For 8 crystals of space group Pn-3m, the lattice parameter a, density and band gap were calculated in GPAW with rSCAN, and the table collects the results. The mean atomic mass followed directly from the chemical formula.

| crystal | mean atomic mass (u) | a (Å) | density (g/cm³) | band gap (eV) |
|---|---|---|---|---|
| In2Se | 102.87 | 6.778 | 3.3 | 0.000 |
| Ag2Se | 98.24 | 5.647 | 5.4 | 1.700 |
| Ag2O | 77.25 | 4.754 | 7.2 | 0.235 |
| Cu2Se | 68.69 | 5.176 | 4.9 | 1.918 |
| Cu2O | 47.70 | 4.264 | 6.1 | 0.752 |
| Mg3As2 | 44.55 | 6.166 | 3.2 | 1.180 |
| Mg3P2 | 26.97 | 5.988 | 2.1 | 1.387 |
| Na2O | 20.66 | 5.001 | 1.6 | 1.008 |

Of all entries, the band gap was largest for Cu2Se (1.918 eV) and smallest for In2Se (0.000 eV). No clear relation between band gap and mean atomic mass showed up in this table. Averaged over the 3 crystals that contain oxygen, the band gap was 0.665 eV, compared with 1.237 eV for the others.